## Calculated volume per atom, formation energy and density for crystals that contain aluminium

For 8 crystals that contain aluminium we calculated the volume per atom, formation energy and density with r2SCAN in the unnamed plane-wave code, and the table collects the results.

```
crystal       structure  volume per atom (Å³)  formation energy (eV/atom)  density (g/cm³)
AlGaAg2O4          R-3m                  11.5                     -1.7957            6.803
AlGaIn4Sb6         P3m1                  33.2                     -0.2161            5.365
Al2Ga4PN5          P3m1                  12.4                     -0.6945            4.842
Ti4Al3Ga           Pmmm                  15.9                     -0.4747            4.468
Ba10Al10InSb       Pmm2                  32.6                     -0.4536            4.348
Al3Ga5As4P4          Cm                  21.6                     -0.5568            4.108
TiAl2            I4/mmm                  16.0                     -0.2859            3.525
Al7BN8             P3m1                   9.8                     -1.4787            3.303
```

Roughly speaking, the crystals that have the larger volume per atom are also the ones with the higher formation energy, though there are exceptions. One pair that breaks the pattern is AlGaAg2O4 and Al7BN8. The volume per atom of AlGaAg2O4 is 11.5 Å³ and that of Al7BN8 is 9.8 Å³, yet the formation energy of AlGaAg2O4, -1.7957 eV/atom, is lower than the -1.4787 eV/atom of Al7BN8.